We calculate elastic constant C33 and Young's modulus for 9 crystals of space group P-6m2 with PBEsol, running the unnamed code, and list the results below. The mean atomic mass follows from the formula of each crystal and is no output of the calculations.

<table>
<tr><th>crystal</th><th>mean atomic mass (u)</th><th>C33 (GPa)</th><th>Young's modulus (GPa)</th></tr>
<tr><td>TiTaAg2</td><td>111.14</td><td>252.30</td><td>123.45</td></tr>
<tr><td>InCuAg2</td><td>98.53</td><td>146.59</td><td>75.41</td></tr>
<tr><td>W2P3</td><td>92.12</td><td>458.54</td><td>251.26</td></tr>
<tr><td>Ta4NbN5</td><td>88.67</td><td>849.29</td><td>615.09</td></tr>
<tr><td>VW3N4</td><td>82.31</td><td>795.30</td><td>535.51</td></tr>
<tr><td>Nb4Se3S</td><td>80.07</td><td>305.95</td><td>228.28</td></tr>
<tr><td>TaNb2CN2</td><td>67.80</td><td>822.97</td><td>511.21</td></tr>
<tr><td>AlGaIn2S6</td><td>51.87</td><td>152.16</td><td>80.26</td></tr>
<tr><td>Y2ScAlO6</td><td>34.57</td><td>252.19</td><td>200.56</td></tr>
</table>

Ta4NbN5 has the highest elastic constant C33 in the table, at 849.29 GPa, and InCuAg2 the lowest, at 146.59 GPa. The table shows the Young's modulus mostly following the elastic constant C33: higher elastic constant C33, higher Young's modulus.

TiTaAg2 and Y2ScAlO6 do not fit the tendency. With the higher elastic constant C33 (252.30 GPa against 252.19 GPa), TiTaAg2 still has the lower Young's modulus (123.45 GPa against 200.56 GPa). Mean elastic constant C33: 822.52 GPa for the 3 crystals that contain nitrogen, 261.29 GPa for all others.